### Calculated values of work function and surface energy across films with (11-20) faces

This data set lists the work function and surface energy of 10 films with (11-20) faces, all calculated with PBEsol in VASP.

| crystal | crystal structure | film | work function (eV) | surface energy (J/m²) |
|---|---|---|---|---|
| ScAl2P3(11-20) | P-6m2 | 7.2 Å | 4.84 | 1.07 |
| SnPb4Te3S2(11-20) | R-3m | 6.6 Å | 4.23 | 0.49 |
| ZrTi2(11-20) | P-6m2 | 11.7 Å | 4.34 | 2.03 |
| Ti2TaW3(11-20) | P3m1 | 6.7 Å | 4.79 | 2.83 |
| OsMo(11-20) | WC type | 9.6 Å | 4.45 | 3.17 |
| NbMoN2(11-20) | P-6m2 | 5.8 Å | 4.28 | 2.54 |
| CuPt(11-20) | R-3m | 6.8 Å | 4.74 | 2.22 |
| TiAl2Co(11-20) | R3m | 4.3 Å | 3.95 | 1.60 |
| TaC(11-20) | WC type | 6.0 Å | 4.01 | 2.86 |
| AlInSbN(11-20) | P3m1 | 5.8 Å | 4.77 | 0.43 |

Among the crystals listed, the highest surface energy belongs to OsMo(11-20) (3.17 J/m²) and the lowest surface energy to AlInSbN(11-20) (0.43 J/m²). No clear trend connects the work function with the surface energy here. With work functions of 4.74 eV and 4.77 eV, CuPt(11-20) and AlInSbN(11-20) are almost alike in this respect, yet their surface energies differ clearly, at 2.22 J/m² and 0.43 J/m².